Using VASP 6.6.1 and PBEsol, we calculated the mean nearest-neighbour distance and density for 11 crystals of space group Cm that contain selenium, and the table shows the results. Mean atomic masses need no calculations of this kind, since the formula fixes them. Not all of these crystals are necessarily real. Calculations of this kind do not show which ones can be made, and a few exist only on paper.

| crystal | mean nearest-neighbour distance (Å) | mean atomic mass (u) | density (g/cm³) |
|---|---|---|---|
| Mg6Se5S | 2.53 | 47.73 | 3.1 |
| Li2Ga2Se3S | 2.35 | 52.79 | 4.0 |
| CaMg3Se4 | 2.59 | 53.61 | 3.2 |
| LiMnTeSe | 2.51 | 67.11 | 4.6 |
| Mg2Zn3CdTe2Se4 | 2.52 | 77.35 | 4.9 |
| Zn3Cd3TeSe3S2 | 2.46 | 80.17 | 5.3 |
| Ge3SnTe2Se2 | 2.76 | 93.72 | 6.2 |
| InCdAgSe3 | 2.59 | 95.34 | 5.7 |
| In3Ag3TeSe5 | 2.74 | 99.21 | 7.3 |
| Ge3Sn2Te3Se2 | 2.77 | 99.61 | 6.2 |
| Sn2Pb3Se4S | 2.95 | 120.70 | 7.4 |

Crystals with a higher density tend to have a higher mean atomic mass as well, though not in every case. Li2Ga2Se3S and CaMg3Se4 go against this trend. Li2Ga2Se3S has the higher density (4.0 g/cm³ against 3.2 g/cm³), yet its mean atomic mass is lower, at 52.79 u against 53.61 u. Despite its heavier atoms, CaMg3Se4 falls behind Li2Ga2Se3S in density. Each of its atoms occupies 28.03 Å³, against 21.96 Å³ in Li2Ga2Se3S, and since density is mean atomic mass divided by volume per atom, this is the whole story.